# Crystals that contain gold, volume per atom and density

The table below gives volume per atom and density for 10 crystals that contain gold, all calculated with r2SCAN+rVV10 using VASP 6.6.1.

\begin{tabular}{lrrr}
\hline
crystal & structure & volume per atom (Å³) & density (g/cm³) \\
\hline
Au3Pd & Cu3Au type & 16.67 & 17.4 \\
AgAu & P4/mmm & 17.12 & 14.8 \\
ZnAu & CsCl type & 15.46 & 14.1 \\
TiAu & CsCl type & 17.14 & 11.9 \\
LiAu & CsCl type & 14.63 & 11.6 \\
Nb3Au & Pm-3n & 17.86 & 11.1 \\
BeAu2SiC2 & P-6m2 & 13.41 & 9.4 \\
AuBr & P4\_2/ncm & 27.40 & 8.4 \\
Li2GaAu & F-43m & 14.50 & 8.0 \\
InAuSb2 & P3m1 & 31.19 & 7.4 \\
\hline
\end{tabular}

Volume per atom ranges from 13.41 Å³ for BeAu2SiC2 up to 31.19 Å³ for InAuSb2. In this set, volume per atom and density do not seem to be related in any clear way. The density follows from two numbers: the mean atomic mass and the volume per atom. Dividing the first (in u) by the second (in Å³) and multiplying by 1.6605 gives g/cm³.